### Band gap and density of crystals that contain selenium

For 16 crystals that contain selenium, I calculated band gap and density with vdW-DF-cx in SIESTA, and the table collects them.

```
crystal               band gap (eV)  density (g/cm³)
WMo2Te4Se2 (P3m1)              0.56            7.926
InAgSeS (I2_12_12_1)           0.20            5.271
WSe3 (P6/mmm)                  0.00            5.366
TaPtSe4 (P2/m)                 0.00            8.570
PtWSe4 (P2/m)                  0.00            8.900
Sn2TeSe (Pmn2_1)               0.28            6.229
WSnSe4 (P2/m)                  0.00            7.115
Pb2TeSe (R-3m)                 0.62            8.187
Pb2TeSe (Pmn2_1)               0.50            8.064
GaInSe2 (P3m1)                 0.35            5.119
Ge2TeSe (R-3m)                 0.34            5.916
SnSe2 (Ibam)                   0.83            4.745
AlCuSe2 (R3m)                  0.00            4.610
Ge4Se3S (Pm)                   0.66            5.157
PdSe2 (Pbca)                   0.00            7.231
ZnHgSeS (R3m)                  0.32            6.370
```

Comparing band gap with density across the table, I don't see a clear pattern.